## Computed values for sheets that contain selenium: band gap, effective hole mass and energy above the bulk

Calculations with r2SCAN+D3(BJ) in GPAW give the band gap, effective hole mass and energy above the bulk of the 8 sheets that contain selenium listed in the table below.

```
crystal             form  band gap (eV)  hole mass (mₑ)  energy above the bulk (J/m²)
Hf2Se3S         3 layers           0.88           0.211                          0.34
Ga4TeSeS2       2 layers           1.48           0.217                          0.27
Ga2In2Se3S      2 layers           1.63           3.141                          0.27
ZrHfSe4         2 layers           0.80           0.200                          0.35
ZrHf3Se3S5  single layer           1.07           0.224                          0.33
Pt2SnSe4S2      2 layers           1.47           1.105                          0.33
Ga2TeSe         3 layers           1.01           1.807                          0.27
HfPtSe2S2       2 layers           0.52           0.353                          0.40
```

A larger band gap mostly goes together with a lower energy above the bulk in this table, although some crystals depart from this. One departure from the rule is found in Pt2SnSe4S2, whose band gap of 1.47 eV is larger than the 1.01 eV of Ga2TeSe, while its energy above the bulk of 0.33 J/m² is higher than the 0.27 J/m² of Ga2TeSe.